GPAW calculations at the rSCAN level were carried out for 9 films with (0001) faces, and the resulting density of states near the Fermi level and work function are tabulated below. The crystal structures were relaxed beforehand with PBE.

```
crystal       crystal structure                     film  DOS within 0.2 eV of the Fermi level (states/eV per atom)  work function (eV)
NbCo3(0001)            P6_3/mmc                    6.2 Å                                                      1.652                5.09
FeCo2(0001)                   –  12 Å, Co at the surface                                                      1.049                5.06
FeCoPt(0001)                  –  12 Å, Pt at the surface                                                      0.590                5.13
TaGe2(0001)              P6_222                   11.4 Å                                                      0.565                4.48
Cu(0001)                    hcp                   10.6 Å                                                      0.332                4.87
Mg3Au(0001)            P6_3/mmc                   17.1 Å                                                      0.326                3.38
LiAg2(0001)               P-3m1                    6.8 Å                                                      0.301                4.24
Pt2Si3(0001)           P6_3/mmc                   18.2 Å                                                      0.295                4.41
Ag(0001)                    hcp                   14.5 Å                                                      0.290                4.50
```

The density of states near the Fermi level ranges from 0.290 states/eV per atom for Ag(0001) to 1.652 states/eV per atom for NbCo3(0001). Where the work function is larger, the density of states near the Fermi level is, as a rule, higher too. An exception is formed by Ag(0001) and Mg3Au(0001): the work function of Ag(0001) (4.50 eV) is larger than that of Mg3Au(0001) (3.38 eV), yet its density of states near the Fermi level (0.290 states/eV per atom) is lower than that of Mg3Au(0001) (0.326 states/eV per atom). The density of states near the Fermi level is 1.652 states/eV per atom for NbCo3(0001) and 0.590 states/eV per atom for FeCoPt(0001), a clear difference, even though the work function is almost the same (5.09 eV and 5.13 eV). The mean density of states near the Fermi level amounts to 1.097 states/eV per atom among the 3 crystals that contain cobalt and to 0.351 states/eV per atom among the rest.